Surface energy relative to the bulk and H2 and band gap for a set of films with (110) faces

The table lists 11 films with (110) faces with their surface energy relative to the bulk and H2 and band gap. All values were calculated with PBE in VASP.

<table>
<tr><th>crystal</th><th>crystal structure</th><th>film</th><th>surface energy against bulk and H2 (J/m²)</th><th>band gap (eV)</th></tr>
<tr><td>SiC(110)</td><td>zinc blende</td><td>6.2 Å, H-capped</td><td>−0.1</td><td>2.458</td></tr>
<tr><td>SiGe2Sn(110)</td><td>I-42d</td><td>6.3 Å, H-capped</td><td>0.3</td><td>1.208</td></tr>
<tr><td>Si(110)</td><td>Ia-3</td><td>7.1 Å, H-capped</td><td>0.1</td><td>1.123</td></tr>
<tr><td>Si2Sn(110)</td><td>Imma</td><td>3.9 Å, H-capped</td><td>0.2</td><td>2.986</td></tr>
<tr><td>SiGeSn2(110)</td><td>C2/m</td><td>12.2 Å, H-capped</td><td>0.4</td><td>0.768</td></tr>
<tr><td>SnC(110)</td><td>zinc blende</td><td>9.0 Å, H-capped</td><td>−0.2</td><td>1.698</td></tr>
<tr><td>GeSn(110)</td><td>zinc blende</td><td>10.8 Å, H-capped</td><td>0.4</td><td>0.285</td></tr>
<tr><td>SiGe(110)</td><td>zinc blende</td><td>5.9 Å, H-capped</td><td>0.2</td><td>1.545</td></tr>
<tr><td>SiSn(110)</td><td>zinc blende</td><td>6.4 Å, H-capped</td><td>0.3</td><td>1.379</td></tr>
<tr><td>Ge5Sn(110)</td><td>C2/m</td><td>7.9 Å, H-capped</td><td>0.4</td><td>1.279</td></tr>
<tr><td>C(110)</td><td>diamond</td><td>12.6 Å, H-capped</td><td>−0.8</td><td>2.059</td></tr>
</table>

As a rule, the band gap is smaller where the surface energy relative to the bulk and H2 is higher. The rule does not always hold. Compare Si2Sn(110) and SnC(110): surface energy relative to the bulk and H2 0.2 J/m² and −0.2 J/m², band gap 2.986 eV and 1.698 eV. Here the crystal with the higher surface energy relative to the bulk and H2 has the larger band gap, against the trend. Group the crystals that contain carbon. There are 3 of them, with a mean surface energy relative to the bulk and H2 of −0.4 J/m². The others average 0.3 J/m².